The table below lists the minimum optical phonon frequency, volume per atom and formation energy of 10 crystals that contain lead. All values were calculated with SevenNet-l3i5 in SevenNet.

```
crystal	structure	min. optical phonon at Γ (cm⁻¹)	volume per atom (Å³)	formation energy (eV/atom)
Cd4PbS5	C2/m	43.61	22.0	-0.5111
Li2PbTeO6	R3	136.00	11.4	-1.3196
KScPb2O6	Amm2	-66.91	15.9	-1.4411
TiPb3O6	P4/mmm	-257.59	14.3	-1.5101
BaCaPb2O6	P4/mmm	-183.78	15.9	-1.5728
SiGePbO6	P2	-108.51	18.3	-1.5768
HfSn2Pb3O9	P4/mmm	-103.38	14.1	-1.7562
Ba3HfPb2O9	P4/mmm	48.28	15.9	-2.2475
ZrHfPb2O6	Amm2	-62.81	14.9	-2.4988
SrHf2PbO6	Amm2	-36.99	14.4	-2.9662
```

At the top end, the volume per atom of Cd4PbS5 was 22.0 Å³. At the bottom end was Li2PbTeO6, with a volume per atom of 11.4 Å³. Within this set of crystals, formation energy and volume per atom showed no clear connection. A negative entry in the phonon table marked an imaginary frequency. We took this to mean that the structure was not stable as it was set up. The calculations did not establish whether all of the crystals can be synthesised, and some of them are known only on paper.